Listed below are 20 point defects in crystals that contain indium together with their maximum shift of a host atom and defect formation energy. These values were obtained from calculations with r2SCAN performed in the unnamed plane-wave code.

| crystal | crystal structure | defect | max. shift of a host atom (Å) | defect formation energy (eV) |
|---|---|---|---|---|
| Ac3In | P6_3/mmc | Ac vacancy, cell of 23 atoms | 0.4 | 0.6 |
| Al2GaInO6 | R3 | O vacancy (3-fold site), cell of 39 atoms | 0.4 | 6.1 |
| Al4GaIn7N12 | P3m1 | Al vacancy (site 1 of 2), cell of 23 atoms | 0.4 | 8.0 |
| InN | rock salt | Co interstitial, cell of 33 atoms | 0.3 | 4.7 |
| InCu3O2 | R-3m | Cu vacancy, cell of 23 atoms | 0.3 | 0.3 |
| In7Sb2As5 | Immm | As vacancy (site 1 of 3), cell of 27 atoms | 0.3 | 0.1 |
| Al3Ga2InN6 | Pm | N-on-Al antisite (site 3 of 3), cell of 24 atoms | 0.3 | 9.1 |
| GaInP2 | R-3m | P vacancy, cell of 27 atoms | 0.3 | -0.5 |
| GaIn5Sb2P4 | C222 | In-on-P antisite, cell of 24 atoms | 0.2 | 2.1 |
| Ga3InO6 | Cm | In-on-Ga antisite (site 2 of 3), cell of 30 atoms | 0.2 | 1.4 |
| In2O3 | Pbcn | O vacancy (site 1 of 2), cell of 39 atoms | 0.2 | 4.2 |
| ScInN2 | P4/mmm | N vacancy (next to 2 In and 4 Sc), cell of 31 atoms | 0.2 | 3.0 |
| Hf3InN4 | Pm-3m | Hf vacancy, cell of 63 atoms | 0.1 | 0.8 |
| Zr3InN2 | P6_3/mmc | Zr vacancy (3-fold site), cell of 35 atoms | 0.1 | 2.5 |
| GaInAs2 | R3m | As-on-In antisite, cell of 28 atoms | 0.1 | 1.9 |
| GaIn | CsCl type | In-on-Ga antisite, cell of 32 atoms | 0.1 | -0.4 |
| Ba2YInTe5 | Cmc2_1 | Ba vacancy (site 2 of 2), cell of 35 atoms | 0.1 | 6.3 |
| Sc5InN6 | P2/m | In-on-Sc antisite (site 2 of 3), cell of 24 atoms | 0.1 | 4.8 |
| Sc3In2N5 | Immm | Sc-on-In antisite, cell of 30 atoms | 0.1 | -4.6 |
| In2SnTe | I-42d | In-on-Sn antisite, cell of 32 atoms | 0.0 | 0.6 |

The highest defect formation energy in the table was found for the N-on-Al antisite in Al3Ga2InN6 (9.1 eV), the lowest for the Sc-on-In antisite in Sc3In2N5 (-4.6 eV). Within this set of crystals, the defect formation energy and the maximum shift of a host atom showed no clear connection. A mean defect formation energy of 7.7 eV was found for the 3 crystals that contain aluminium, and one of 1.6 eV for the rest. The defects carried no charge, and their energies were referenced to the pure elements as the source and sink of atoms.